The table below lists the effective electron mass and effective hole mass of 13 crystals of three elements, calculated with LAK in VASP. The structures used here come from an earlier relaxation with r2SCAN+rVV10, not with the method of the present calculations. Keep in mind that the mean atomic mass is given by the formula. It is not an output of the calculations.

| crystal | electron mass (mₑ) | hole mass (mₑ) | mean atomic mass (u) |
|---|---|---|---|
| HfPdS4 (P2/m) | 0.47 | 0.7 | 68.86 |
| PbBi2Te4 (R-3m) | 0.16 | 0.2 | 162.22 |
| AlB2N3 (Fmm2) | 0.65 | 1.1 | 15.10 |
| GaBN2 (Amm2) | 0.56 | 1.9 | 27.14 |
| AlGa2N3 (Fmm2) | 0.23 | 1.0 | 34.74 |
| GeSb2S4 (R3m) | 0.28 | 0.6 | 63.48 |
| InB2N3 (Fmm2) | 0.42 | 1.1 | 29.74 |
| GaB2N3 (Fmm2) | 0.56 | 1.1 | 22.23 |
| ScB2N3 (Fmm2) | 0.56 | 1.2 | 18.10 |
| PbHCl2 (P2_1/c) | 0.76 | 1.2 | 69.78 |
| GeSeS (P6_3mc) | 0.31 | 0.6 | 61.22 |
| GeSb2Se4 (R3m) | 0.78 | 0.7 | 90.29 |
| WMoTe4 (P-6m2) | 0.49 | 0.5 | 131.70 |

The effective hole mass ranges from 0.2 mₑ for PbBi2Te4 to 1.9 mₑ for GaBN2. As a tendency, a crystal with a higher mean atomic mass has a smaller effective hole mass. One exception is PbHCl2, whose mean atomic mass of 69.78 u is higher than the 34.74 u of AlGa2N3, whilst its effective hole mass, 1.2 mₑ, is larger than 1.0 mₑ. Likewise, GaBN2 has a higher mean atomic mass than AlB2N3 (27.14 u and 15.10 u), although the effective hole mass of GaBN2, 1.9 mₑ, is larger than the 1.1 mₑ found for AlB2N3. Among the crystals in the table, 5 contain boron. Their mean effective hole mass is 1.3 mₑ, compared with 0.7 mₑ for all others.